Calculated values of maximum atomic spin moment and mean nearest-neighbour distance for films with (001) faces

For 6 films with (001) faces, I calculated the maximum atomic spin moment and mean nearest-neighbour distance with PBE as implemented in GPAW 26.7.0. The results are collected in the following table.

```
crystal       crystal structure                     film  max. spin moment of an atom (μB)  mean nearest-neighbour distance (Å)
VO2(001)                 rutile                    5.7 Å                              1.11                                 1.78
NiRh2(001)                    –  12 Å, Ni at the surface                              0.73                                 2.59
Fe(001)                       –  10 Å, Fe at the surface                              2.92                                 2.45
Mn2Fe3(001)                   –   7 Å, Mn at the surface                              3.36                                 2.46
LaMnSi2(001)               Cmcm                    6.0 Å                              2.90                                 2.56
MnSi(001)                 P2_13                    4.5 Å                              2.78                                 2.36
```

The maximum atomic spin moments show no clear dependence on the mean nearest-neighbour distances in this table.